The table below lists volume per atom and density for 10 crystals of three elements, calculated with PBE in CP2K. Unlike the other columns, mean atomic mass follows from the formula alone.

| crystal | mean atomic mass (u) | volume per atom (Å³) | density (g/cm³) |
|---|---|---|---|
| CuAg2Sn (P2_1/m) | 99 | 18.30 | 9.0 |
| InCu6Sn (P4/mmm) | 77 | 14.70 | 8.7 |
| SnPbSe2 (R-3m) | 121 | 29.11 | 6.9 |
| W3SO12 (Pmmm) | 48 | 12.56 | 6.4 |
| ZrTiCu (I4mm) | 68 | 17.51 | 6.4 |
| W3MoO12 (P4mm) | 52 | 14.25 | 6.1 |
| NbGaC2 (P3m1) | 47 | 13.92 | 5.6 |
| ScAl2Sb3 (P-6m2) | 77 | 24.77 | 5.2 |
| Al6PN5 (P3m1) | 22 | 11.97 | 3.0 |
| NaLiH2 (P4/mmm) | 8 | 11.51 | 1.2 |

Mean atomic mass and density tend to rise together: where mean atomic mass is higher, density is usually higher. ScAl2Sb3 and W3SO12 do not fit this pattern. Mean atomic mass is higher for ScAl2Sb3 (77 u against 48 u), while its density is lower (5.2 g/cm³ against 6.4 g/cm³). The lower density of ScAl2Sb3 comes from looser packing, not from lighter atoms. Its volume per atom is 24.77 Å³, compared with 12.56 Å³ for W3SO12, while its atoms are the heavier ones. Averaged over the 3 crystals that contain tin, density is 8.2 g/cm³. Over the other crystals it is 4.8 g/cm³.